# Calculated net spin moments per atom for crystals that contain cobalt

The table lists net spin moments per atom for 9 crystals that contain cobalt, calculated with r2SCAN in VASP. Mean atomic mass is taken from the formula alone.

| crystal | structure | net moment per atom (μB) | mean atomic mass (u) |
|---|---|---|---|
| CoCu2SiS4 | I-42m | 0.000 | 42.79 |
| Mg2Fe3Co3C2 | P-4m2 | 1.035 | 41.70 |
| TiV3Co8 | P-4m2 | 1.250 | 56.01 |
| Al3CoNiPt | Amm2 | 0.247 | 65.61 |
| MnFe3Co2 | P-3m1 | 2.515 | 56.72 |
| Al4CoPtRh2 | Cmmm | 0.156 | 70.97 |
| Ga2Co3Sn2 | Immm | 0.227 | 79.09 |
| CoPtCl6 | R-3 | 0.375 | 58.34 |
| FeCoNi3Pd3 | P4mm | 1.087 | 76.26 |

In this set, mean atomic mass does not follow net spin moment per atom in any clear way. Crystals that contain iron (3 of them) average 1.546 μB in net spin moment per atom. The others average 0.376 μB.